### Crystals of space group P-3m1: volume per atom and formation energy

Below are the volume per atom and formation energy of 13 crystals of space group P-3m1, each calculated with rev-vdW-DF2 using VASP.

\begin{tabular}{lrr}
\hline
crystal & volume per atom (Å³) & formation energy (eV/atom) \\
\hline
AsS & 20.652 & -0.171 \\
Ge3Se4S2 & 21.922 & -0.184 \\
W2Te3S & 23.406 & -0.223 \\
PbBi4Te7 & 34.654 & -0.256 \\
PtWSe4 & 21.420 & -0.262 \\
SbS & 25.363 & -0.281 \\
Ge2Sb2S5 & 22.350 & -0.354 \\
BiS & 27.436 & -0.384 \\
NbSn2S6 & 21.616 & -0.698 \\
ZrPt2Se6 & 22.271 & -0.705 \\
Hf3TiSe8 & 23.987 & -1.288 \\
TiTaS4 & 18.867 & -1.330 \\
Al2CdSnO6 & 11.768 & -2.204 \\
\hline
\end{tabular}

PbBi4Te7 has the largest volume per atom here (34.654 Å³), while Al2CdSnO6 has the smallest (11.768 Å³). The formation energy does not follow the volume per atom in any clear way here.